### Net spin moments per atom for crystals that contain oxygen

Calculated net spin moments per atom of 10 crystals that contain oxygen are given below. Method: r2SCAN. Program: VASP. All crystal structures come from a prior relaxation with PBE+U. The column of mean atomic mass follows directly from each formula.

```
crystal	mean atomic mass (u)	net moment per atom (μB)
CsFeGeO4 (P6_3)	46	0.00
Rb3V3O8 (P-3m1)	38	0.14
Y2NiAuO6 (P2_1/c)	53	0.10
Mn2Pb5BiO10 (I4/mmm)	84	0.39
Ca5Cr5O14 (P-3m1)	29	0.00
CaNbCrO5 (C2/c)	33	0.00
Ca3MgCrO6 (C2/c)	27	0.18
Ba2SrMn6O15 (C2/m)	39	0.76
V4Cu3AgO12 (Immm)	35	0.00
Ca3Mn2O7 (Cmc2_1)	29	0.50
```

Mean atomic mass and net spin moment per atom show no clear relation in this table. Crystals that contain manganese (3 of them) average 0.55 μB in net spin moment per atom. The remaining crystals average 0.06 μB.